Table of mean nearest-neighbour distance and formation energy, crystals that contain rhenium

We calculated mean nearest-neighbour distance and formation energy for 16 crystals that contain rhenium. The runs used PET-OMat-S in UPET. Results are in the table.

```
crystal            mean nearest-neighbour distance (Å)  formation energy (eV/atom)
LuRe6Sn6 (P6/mmm)                                2.840                        0.25
ReW3 (R-3m)                                      2.740                        0.05
ScRe2SiC (Cmcm)                                  2.179                       −0.35
FeReS4 (P2/m)                                    2.274                       −0.36
Ru9Re (P-6m2)                                    2.664                       −0.01
MnReS4 (P2/m)                                    2.274                       −0.39
GaRe3 (I4/mmm)                                   2.761                        0.28
CoReSi2 (P2_1)                                   2.341                       −0.37
YRe2SiC (Cmcm)                                   2.211                       −0.48
Al2Re (P6_3/mmc)                                 2.548                        0.18
TaAl10Re (P312)                                  2.749                       −0.19
ReB2 (Pmmn)                                      1.946                       −0.35
CoReP (Pnma)                                     2.225                       −0.36
NiRe2Sn (Ama2)                                   2.579                        0.28
Re3B (Cmcm)                                      2.249                       −0.20
LaRe2SiC (Cmcm)                                  2.247                       −0.44
```

Moving down the group in ScRe2SiC −0.35 eV/atom, YRe2SiC −0.48 eV/atom, LaRe2SiC −0.44 eV/atom, the formation energy shows no steady trend. In most cases, a higher formation energy goes with a larger mean nearest-neighbour distance. An exception: ScRe2SiC has a higher formation energy than MnReS4 (−0.35 eV/atom, −0.39 eV/atom), but a smaller mean nearest-neighbour distance (2.179 Å, 2.274 Å).